**On the band gap and effective electron mass of crystals that contain nitrogen**

Calculated values of the band gap and effective electron mass are given below for 9 crystals that contain nitrogen. They were obtained with PBE, using CP2K. The crystal structures had been relaxed beforehand with PBEsol.

```
crystal          band gap (eV)  electron mass (mₑ)
NaGeNO (Pca2_1)          3.005               0.340
Zr3Si3N8 (C2)            1.533               0.651
Y3In2N5 (R-3m)           0.864               0.316
Hf5GeN8 (F-43m)          0.838               0.579
SiGe2Sn3N8 (Pm)          1.168               0.222
Si4GePbN8 (Pm)           1.762               0.542
BaSrBrN (R3m)            1.542               0.575
HfSi3Ge2N8 (Pm)          2.550               0.404
MgGeN2 (Pna2_1)          2.861               0.248
```

The effective electron mass and the band gap do not appear to be related in any clear way for the crystals listed here. When the 6 crystals that contain germanium are taken separately, their band gaps average 2.031 eV. The other crystals average 1.313 eV. Among the crystals listed, NaGeNO has the largest band gap, at 3.005 eV, whereas the smallest band gap, 0.838 eV, belongs to Hf5GeN8.